Crystals of space group P6/mmm and their calculated volume per atom and density

This table contains the volume per atom and density of 13 crystals of space group P6/mmm. All values were obtained from calculations with PBE in the unnamed code.

```
crystal	volume per atom (Å³)	density (g/cm³)
WS2	16.21	8.5
NaS6	27.01	1.9
HgH3	11.05	7.7
RbMg	68.94	1.3
Ca2Al2O	24.86	2.0
GaP	25.88	3.2
AlIn2Sb2As	41.45	3.8
Ir3C2	14.80	13.5
TiCo2	12.52	7.3
CdS4	25.50	3.1
Be3S5	20.56	1.9
TeO4	12.58	5.1
Cs2H3	41.47	2.2
```

Crystals with a higher density tend to have a smaller volume per atom, although the relation is not strict. Compared with Be3S5, AlIn2Sb2As has the higher density (3.8 g/cm³ against 1.9 g/cm³) and nevertheless the larger volume per atom (41.45 Å³ against 20.56 Å³), contrary to the tendency. The greater density of AlIn2Sb2As compared with Be3S5 follows entirely from its heavier atoms. The mean atomic mass of AlIn2Sb2As is 95.84 u, whereas that of Be3S5 is 23.42 u, and this difference outweighs the larger volume per atom of AlIn2Sb2As, since density equals mean atomic mass divided by volume per atom. Of the crystals in the table, RbMg has the largest volume per atom (68.94 Å³) and HgH3 the smallest (11.05 Å³).